### Densities of states near the Fermi level in a set of crystals that contain niobium

Below are 14 crystals that contain niobium. Their densities of states near the Fermi level come from PBEsol calculations carried out in SIESTA 5.4.2. All structures were taken after a relaxation with LDA. The formula alone fixes the mean atomic mass, so this column is not a calculated result.

```
crystal      structure  mean atomic mass (u)  DOS within 0.2 eV of the Fermi level (states/eV per atom)
Ta3Nb2            C2/m                145.73                                                       1.30
TiNbO4           P-4m2                 34.13                                                       0.70
Nb2Si3Sn2C3        R3m                 54.35                                                       0.57
TiNbO4            Cmmm                 34.13                                                       0.56
Nb2W2Mo           C2/m                129.89                                                       0.50
ZrNbSiGe          Pmm2                 71.21                                                       0.47
Ti2Nb2VN5          R3m                 40.25                                                       0.46
NbAl6Co           C2/m                 39.22                                                       0.45
NbSiC2          P6_3mc                 36.25                                                       0.42
Ti3Nb2N5          R-3m                 39.94                                                       0.40
Nb4N3           I4/mmm                 59.09                                                       0.38
NbAlRu2         P4/mmm                 80.51                                                       0.29
SrCaNb2O6       P4/mmm                 40.95                                                       0.23
TaNbAl6           C2/m                 54.47                                                       0.13
```

Ta3Nb2 has the highest density of states near the Fermi level in the table, 1.30 states/eV per atom, and TaNbAl6 the lowest, 0.13 states/eV per atom. Knowing the mean atomic mass of a crystal in this table says little about its density of states near the Fermi level. Of the crystals listed, 3 contain aluminium. Their mean density of states near the Fermi level is 0.29 states/eV per atom, compared with 0.54 states/eV per atom for the others.